For 15 point defects in crystals that contain oxygen we calculated the maximum gap near the Fermi level and substitution energy with PBEsol, using VASP 6.6.1, and the results are collected in the table below.

| crystal | crystal structure | defect | max. gap near the Fermi level (eV) | substitution energy (eV) |
|---|---|---|---|---|
| ScTaSi2O8 | I-4m2 | In-doped, cell of 36 atoms | 3.5 | 8.33 |
| W3MoO12 | Pmm2 | Nb-doped, cell of 32 atoms | 0.6 | -0.05 |
| SiGe2SnO8 | C2/m | Al-doped, cell of 48 atoms | 2.2 | -2.47 |
| AlPO4 | I-4 | Si-doped, cell of 30 atoms | 5.5 | 4.49 |
| Al3GaO6 | Cm | Zn-doped, cell of 30 atoms | 3.7 | 6.10 |
| Hf2GeSnO8 | Immm | Ta-doped, cell of 36 atoms | 1.9 | 2.52 |
| Ag2CO3 | P2_1/m | Si-doped, cell of 36 atoms | 0.3 | -3.01 |
| GeSn3O8 | Immm | F-doped, cell of 24 atoms | 0.4 | 0.20 |
| ScInSi2O7 | C2 | Zn-doped, cell of 44 atoms | 3.7 | 2.80 |
| SiO2 | P3_221 | Ge-doped, cell of 27 atoms | 5.2 | 3.67 |
| Si3GeO8 | Pmmm | Ga-doped, cell of 48 atoms | 3.7 | 4.27 |
| InAgSe2O8 | C2/m | S-doped, cell of 48 atoms | 0.8 | 1.56 |
| AlInCdO4 | R3m | Pb-doped, +1.5% biaxial strain in the (0001) plane, cell of 28 atoms | 0.6 | 2.12 |
| La5YO9 | Cm | N-doped, cell of 30 atoms | 2.7 | 5.58 |
| Sc3Zn2InO8 | Cm | Ti-doped, cell of 28 atoms | 2.3 | 1.34 |

- The maximum gap near the Fermi level tends to follow the substitution energy, being larger for most crystals whose substitution energy is higher.
- In-doped ScTaSi2O8 and Ge-doped SiO2 run against this tendency. Although the substitution energy of In-doped ScTaSi2O8 is higher, 8.33 eV as against 3.67 eV, its maximum gap near the Fermi level (3.5 eV) is smaller than that of Ge-doped SiO2 (5.2 eV).
- Pb-doped AlInCdO4 likewise breaks the pattern when set beside Al-doped SiGe2SnO8. With 2.12 eV, its substitution energy is higher than the -2.47 eV of Al-doped SiGe2SnO8, but its maximum gap near the Fermi level (0.6 eV) is smaller than that of Al-doped SiGe2SnO8 (2.2 eV).
- For the 5 crystals that contain silicon, the mean maximum gap near the Fermi level comes to 3.7 eV, and for the rest it comes to 1.9 eV.
- Across the table, the maximum gap near the Fermi level ranges from 0.3 eV for Si-doped Ag2CO3 to 5.5 eV for Si-doped AlPO4.

The defect energies refer to neutral defects, with atoms exchanged with the pure elements.